## Films that contain arsenic: ionisation energy and band gap

The table below lists the ionisation energy and band gap of 8 films that contain arsenic, all calculated with r2SCAN+D3(BJ) in GPAW 26.7.0. All calculations start from crystal structures relaxed with PBEsol.

```
crystal,crystal structure,film,ionisation energy (eV),band gap (eV)
BaZn2As2(101),I4/mmm,7.8 Å,4.65,0.94
AlGa2As3(11-20),P3m1,8.0 Å,5.39,1.33
LiAsSe2(010),Cc,13.5 Å,5.36,0.76
Li2AlAuAs2(11-20),R3m,8.5 Å,4.19,0.79
Ga5As3P2(100),Imm2,7.9 Å,5.39,1.36
Al2Ga2In2Sb3As3(100),–,"8 Å, Sb at the surface",4.53,0.57
Ga3As2P(100),I-4m2,4.0 Å,5.49,1.86
InAs(110),zinc blende,6.5 Å,5.11,0.63
```

The ionisation energy ranges from 4.19 eV for Li2AlAuAs2(11-20) up to 5.49 eV for Ga3As2P(100). As a rule of thumb, the ionisation energy tends to be higher where the band gap is larger. There are exceptions. Not all crystals follow this pattern. The band gap is larger for BaZn2As2(101) (0.94 eV) than for LiAsSe2(010) (0.76 eV), whereas the ionisation energy of BaZn2As2(101) (4.65 eV) is lower than that of LiAsSe2(010) (5.36 eV). On average, the ionisation energy is 4.70 eV for the 3 crystals that contain aluminium and 5.20 eV for the rest.